We calculated the formation energy and density of states near the Fermi level of 12 crystals that contain selenium with PBE+D3(BJ), using the unnamed plane-wave code, and collect the results in the table below.

```
crystal     structure  formation energy (eV/atom)  DOS within 0.2 eV of the Fermi level (states/eV per atom)
ReSeS           P-6m2                      −0.246                                                      0.833
PtSnSe4          C2/m                      −0.374                                                      0.126
PtMoTe2Se2       P3m1                      −0.178                                                      0.469
Ta2PdSe3S3         Cm                      −0.830                                                      0.148
Sn2TeSe3         P3m1                      −0.153                                                      0.512
LaVTe2Se2       P-6m2                      −0.694                                                      0.526
NbBiSe4         P-6m2                      −0.348                                                      0.845
NbSe2       CdI2 type                      −0.832                                                      0.544
ZrHfTe2Se2       P2/m                      −1.078                                                      0.210
HfTaSe3S           Cm                      −1.130                                                      0.337
TaSnSe4          P2/m                      −0.543                                                      0.420
WSe3           P4/nmm                       0.280                                                      0.334
```

Across the crystals listed, the formation energy gives no reliable indication of the density of states near the Fermi level. Values of the formation energy span the interval between −1.130 eV/atom, found for HfTaSe3S, and 0.280 eV/atom, found for WSe3. The 3 crystals that contain tantalum have a mean formation energy of −0.834 eV/atom, compared with −0.403 eV/atom for the remaining crystals. Although the formation energy is almost identical for Ta2PdSe3S3 (−0.830 eV/atom) and NbSe2 (−0.832 eV/atom), the density of states near the Fermi level differs markedly, at 0.148 states/eV per atom and 0.544 states/eV per atom, respectively.